### Results for films with (100) faces: mean nearest-neighbour distance, ionisation energy and band gap

The table below lists mean nearest-neighbour distance, ionisation energy and band gap for 8 films with (100) faces. All values were calculated at the PBE level with the unnamed plane-wave code.

```json
[
  {"crystal": "SiO2(100)", "crystal structure": "rutile", "film": "6.4 Å", "mean nearest-neighbour distance (Å)": 1.74, "ionisation energy (eV)": 8.7, "band gap (eV)": 4.60},
  {"crystal": "NbAlO4(100)", "crystal structure": "C2/m", "film": "5.8 Å", "mean nearest-neighbour distance (Å)": 1.85, "ionisation energy (eV)": 7.5, "band gap (eV)": 3.59},
  {"crystal": "Ta2O5(100)", "crystal structure": "Cmmm", "film": "3.9 Å", "mean nearest-neighbour distance (Å)": 1.89, "ionisation energy (eV)": 6.8, "band gap (eV)": 3.01},
  {"crystal": "MgZn3Cd2O6(100)", "crystal structure": "C2", "film": "5.1 Å", "mean nearest-neighbour distance (Å)": 1.95, "ionisation energy (eV)": 5.5, "band gap (eV)": 1.32},
  {"crystal": "HfO2(100)", "crystal structure": "Pca2_1", "film": "5.3 Å", "mean nearest-neighbour distance (Å)": 2.00, "ionisation energy (eV)": 7.2, "band gap (eV)": 4.11},
  {"crystal": "BaZrO3(100)", "crystal structure": "I4/mcm", "film": "9.0 Å", "mean nearest-neighbour distance (Å)": 2.16, "ionisation energy (eV)": 5.8, "band gap (eV)": 3.60},
  {"crystal": "ZnCd2Se2S(100)", "crystal structure": "I-4m2", "film": "10.5 Å", "mean nearest-neighbour distance (Å)": 2.50, "ionisation energy (eV)": 5.7, "band gap (eV)": 1.36},
  {"crystal": "BaCdPF(100)", "crystal structure": "P4/nmm", "film": "13.1 Å", "mean nearest-neighbour distance (Å)": 2.61, "ionisation energy (eV)": 3.7, "band gap (eV)": 1.15}
]
```

The ionisation energy ranges from 3.7 eV for BaCdPF(100) to 8.7 eV for SiO2(100). In general, the ionisation energy is higher where the band gap is larger. The relation is a tendency, not a rule.

HfO2(100) and NbAlO4(100) do not follow this tendency. HfO2(100) has the larger band gap (4.11 eV against 3.59 eV), but its ionisation energy (7.2 eV) is lower than that of NbAlO4(100) (7.5 eV). Splitting the table by whether the crystals contain cadmium gives mean ionisation energies of 5.0 eV for those 3 crystals and 7.2 eV for the others.